Computed mean nearest-neighbour distance and surface energy for a set of films that contain gallium

The table below lists the mean nearest-neighbour distance and surface energy of 8 films that contain gallium. All values were calculated with PET-MAD-S 1.6+D3(BJ) in UPET.

| crystal | crystal structure | film | mean nearest-neighbour distance (Å) | surface energy (J/m²) |
|---|---|---|---|---|
| Ga2BiSb(110) | I-42d | 4.5 Å | 2.6499 | 0.509 |
| GaInSbAs(11-20) | R3m | 6.6 Å | 2.5274 | 0.713 |
| GaAlAs2(010) | Cm | 6.0 Å | 2.4233 | 0.873 |
| GaCuSe2(110) | I-42d | 8.0 Å | 2.3573 | 0.589 |
| GaInP2(11-20) | P3m1 | 4.0 Å | 2.3464 | 0.696 |
| AlGa2P3(100) | I-4m2 | 5.8 Å | 2.3258 | 1.129 |
| GaAlP2(11-20) | P3m1 | 7.7 Å | 2.3161 | 1.018 |
| GaB2As3(100) | Imm2 | 5.4 Å | 2.1009 | 1.179 |

The surface energy mostly runs against the mean nearest-neighbour distance, so that a larger mean nearest-neighbour distance tends to come with a lower surface energy. This does not hold for GaInSbAs(11-20) and GaCuSe2(110). Although GaInSbAs(11-20) has the larger mean nearest-neighbour distance of the two (2.5274 Å against 2.3573 Å), its surface energy is higher, at 0.713 J/m² against 0.589 J/m².

Of the crystals in the table, Ga2BiSb(110) has the largest mean nearest-neighbour distance, at 2.6499 Å, and GaB2As3(100) has the smallest, at 2.1009 Å. The crystals GaInP2(11-20) and AlGa2P3(100) have nearly the same mean nearest-neighbour distance, 2.3464 Å and 2.3258 Å, but clearly different values of the surface energy, 0.696 J/m² and 1.129 J/m².